### Data memo: elastic constant C44, elastic constant C13, transverse speed of sound and effective hole mass of crystals that contain silicon

The table lists the elastic constant C44, elastic constant C13, transverse speed of sound and effective hole mass of 10 crystals that contain silicon, calculated with PBEsol in GPAW 26.7.0.

```
crystal     structure  C44 (GPa)  C13 (GPa)  transverse speed of sound (km/s)  hole mass (mₑ)
ZnSiAs2         I-42d      57.92         56                               3.1           0.152
Be2SiSnAs4        I-4      59.32         50                               3.2           0.183
Si4Ge5Sn          I-4      62.01         50                               3.4           0.120
SiSn3O8           R-3      99.53        120                               4.1           2.152
Si2Ge           I-4m2      69.89         57                               4.1           0.175
TiSiC2         P6_3mc      53.67        130                               4.6           0.715
Be2SiGeP4         I-4      81.16         61                               4.7           0.270
ZnSiO3            R3c     126.82        126                               5.1           2.009
SiO2           rutile     234.35        188                               7.0           1.240
SiO2         P4_2/mnm     234.43        188                               7.0           1.242
```

Crystals with a higher elastic constant C13 mostly have a higher transverse speed of sound as well. The tendency does not hold for ZnSiAs2 and Si4Ge5Sn. Although ZnSiAs2 has the higher elastic constant C13, 56 GPa against 50 GPa, its transverse speed of sound of 3.1 km/s is lower than the 3.4 km/s of Si4Ge5Sn. Mean transverse speed of sound: 5.8 km/s for the 4 crystals that contain oxygen, 3.9 km/s for the rest.